**Calculated density and lattice parameter a of crystals of space group P-6m2 that contain sulfur**

The table lists the density and lattice parameter a of 7 crystals of space group P-6m2 that contain sulfur, as calculated with PBE+D3(BJ) in GPAW. Mean atomic masses are taken from the formulas and are not results of the calculations.

```
crystal    mean atomic mass (u)  density (g/cm³)  a (Å)
ReW2MoS8                     76              7.3  3.149
Ti3MoS8                      41              3.8  3.262
ZrWTe2S2                     99              7.7  3.279
TaMo2SnS8                    62              5.5  3.296
TaNb3S8                      60              5.3  3.302
ZrHfS4                       66              5.1  3.523
SnSeS                        77              5.6  3.715
```

Of all crystals in the table, ReW2MoS8 has the smallest lattice parameter a (3.149 Å) and SnSeS the largest (3.715 Å). No clear relation between density and lattice parameter a is seen in this table. A mean lattice parameter a of 3.236 Å is found for the 3 crystals that contain molybdenum, compared with 3.455 Å for the rest.